# Crystals of space group I4/mmm: formation energy and volume per atom

The table lists the formation energy and volume per atom of 10 crystals of space group I4/mmm, which we calculate with PBEsol in the unnamed plane-wave code.

```
crystal    formation energy (eV/atom)  volume per atom (Å³)
AgRu3                          0.5379                14.038
CoRu8                          0.1260                13.030
Ti6Ta                          0.0908                16.666
Al3GaP2N2                     −0.1358                12.659
BaWSb2                        −0.2530                27.629
Ir2Si2Ge                      −0.2949                15.808
TiPd2                         −0.6385                14.910
Ba3Sn2Te7                     −0.8478                36.204
CsK3I2Cl2                     −1.7752                40.528
Sr2MnO4                       −2.5464                12.471
```

We find no clear connection between the volume per atom and the formation energy of these crystals.